Values of transverse speed of sound, elastic constant C33 and elastic constant C12 for 20 crystals that contain yttrium are given below. They were computed with UPET 0.3.1 using PET-OMat-S.

```
crystal           transverse speed of sound (km/s)  C33 (GPa)  C12 (GPa)
LaY2 (P-6m2)                                   1.8         59       18.3
Y4MgScRh2 (R-3m)                               1.7         68       57.9
YTlSe2 (R-3m)                                  1.9         70       20.7
YMnGa (P4/nmm)                                 2.3         80       37.1
GdYSb2 (R-3m)                                  2.1         81       30.1
YMgPt (P-62m)                                  1.9        112       63.0
Y2MgS4 (P-6m2)                                 1.8        117       48.6
GdYP2 (R-3m)                                   3.0        130       40.6
YTi2N (P6_3/mmc)                               2.6        165       76.8
Y4AlGa3N8 (P3m1)                               3.0        219       74.5
Y3TiO6 (P-62m)                                 2.8        229       87.3
Y3VO6 (P-62m)                                  2.6        253       95.7
YPt4B (P6/mmm)                                 2.1        302      125.0
Y6ScInN8 (R-3m)                                4.2        313       90.6
YV3Mn3Ge6 (P6mm)                               3.7        321       61.5
Y3Sc2InN6 (P3m1)                               4.3        325       95.5
Y3Sc3InN7 (R3m)                                4.4        335       93.6
Y3Sc2GaN6 (P3m1)                               3.8        343      117.8
YSc4N5 (I4/m)                                  5.5        353       89.4
YAl4N5 (R-3m)                                  5.5        522      127.2
```

For the 8 entries that contain nitrogen, the mean transverse speed of sound is 4.2 km/s. It is 2.3 km/s for all other entries. Transverse speed of sound and elastic constant C33 tend to rise together across the table. The tendency does not hold for GdYP2 compared with YPt4B. Although GdYP2 has the higher transverse speed of sound (3.0 km/s, against 2.1 km/s for YPt4B), its elastic constant C33 of 130 GPa is lower than the 302 GPa of YPt4B.